**Formation energy and net spin moment per atom calculated for crystals that contain nickel**

Calculations with PBE in VASP 6.6.1 provided the formation energy and net spin moment per atom of the 11 crystals that contain nickel listed here. The mean atomic mass is not a calculated result but follows directly from the formula.

```
crystal	structure	formation energy (eV/atom)	mean atomic mass (u)	net moment per atom (μB)
Mn3Ni3AsP2	P-6	-0.47	53.08	0.81
Hf4Fe5Ni3	P6_3/mmc	-0.38	97.44	0.60
Nb2Ni3Ge	P6_3/mmc	-0.34	72.42	0.34
TiZnNiO4	Imma	-1.92	33.71	0.29
La2NiS4	I4/mmm	-1.50	66.39	0.14
CoNiSeS	P-6m2	-0.21	57.16	0.06
Mn5AlNi3Mo3	P3m1	-0.09	63.80	0.04
La3Ni3P7	Amm2	-0.91	62.28	0.00
ZrTa2Ni3Si6	Immm	-0.59	66.48	0.00
NbNiAs	Pnma	-0.53	75.51	0.00
Na5Ni9As7	P-6	-0.29	55.60	0.00
```

The mean atomic mass does not follow the net spin moment per atom in any clear way here.